### Calculated defect formation energy and maximum shift of a host atom of point defects in crystals that contain zirconium

The table below lists the defect formation energy and maximum shift of a host atom of 8 point defects in crystals that contain zirconium, all calculated with MACE-MPA-0 in MACE.

| crystal | crystal structure | defect | defect formation energy (eV) | max. shift of a host atom (Å) |
|---|---|---|---|---|
| Zr2HfSnS8 | C2/m | Zr vacancy, cell of 23 atoms | 6.281 | 0.97 |
| Zr3Sn | Pm-3n | Zr vacancy, cell of 31 atoms | 1.831 | 0.27 |
| ZrTiAl2Sb2 | F222 | Zr vacancy, cell of 35 atoms | 2.468 | 0.15 |
| ZrTe5 | – | Te vacancy (next to 4 Te and 2 Zr), sheet, cell of 35 atoms | 0.601 | 0.12 |
| Zr2NiPdSn2 | R3m | H interstitial, cell of 25 atoms | 0.334 | 0.11 |
| Ba3ZrHf2O9 | P4/mmm | Ba vacancy (site 1 of 2), cell of 29 atoms | 8.031 | 0.11 |
| ZrWSi | P-62m | Zr-on-W antisite, cell of 27 atoms | −0.089 | 0.08 |
| ZrTiN2 | R-3m | Zr-on-Ti antisite, cell of 28 atoms | 0.169 | 0.07 |

There is a general tendency for the defect formation energy to be higher where the maximum shift of a host atom is larger. One exception is the Zr vacancy in Zr3Sn: its maximum shift of a host atom of 0.27 Å is larger than that of the Ba vacancy in Ba3ZrHf2O9 (0.11 Å), but its defect formation energy, 1.831 eV, is lower than the 8.031 eV of the Ba vacancy in Ba3ZrHf2O9. The defect formation energy spans a range from −0.089 eV for the Zr-on-W antisite in ZrWSi to 8.031 eV for the Ba vacancy in Ba3ZrHf2O9. The energies listed are for neutral defects, where atoms are exchanged with the pure elements.